A table of crystals of two elements: band gaps

Using HSE06 in PySCF 2.15.1, we calculated the band gaps of 16 crystals of two elements, and the results are collected in the table below. Each structure had first been relaxed with PBEsol, a separate method from that used for the calculations themselves. The mean atomic mass in the table is not a calculated result, but follows directly from each formula.

| crystal | band gap (eV) | mean atomic mass (u) |
|---|---|---|
| BaSe3 (P-42_1m) | 1.794 | 93.56 |
| PbF2 (fluorite) | 5.578 | 81.73 |
| SiGe (P-6m2) | 0.985 | 50.36 |
| GeC5 (P3m1) | 1.791 | 22.11 |
| CaGe2 (CdI2 type) | 0.000 | 61.78 |
| SiSn (P-6m2) | 0.689 | 73.40 |
| AgI (zinc blende) | 2.050 | 117.39 |
| LaCl3 (P6_3/m) | 5.709 | 61.31 |
| HfO2 (P4_2/nmc) | 6.387 | 70.16 |
| KI (rock salt) | 4.737 | 83.00 |
| CdS (NiAs type) | 1.442 | 72.23 |
| Si5C3 (P-43m) | 0.000 | 22.06 |
| HgSe (P3_121) | 1.026 | 139.78 |
| SiGe (Pmma) | 0.929 | 50.36 |
| SiGe (P2_1/m) | 1.074 | 50.36 |
| HgS (wurtzite) | 0.153 | 116.33 |

As far as this table goes, the mean atomic mass and the band gap seem to be unrelated.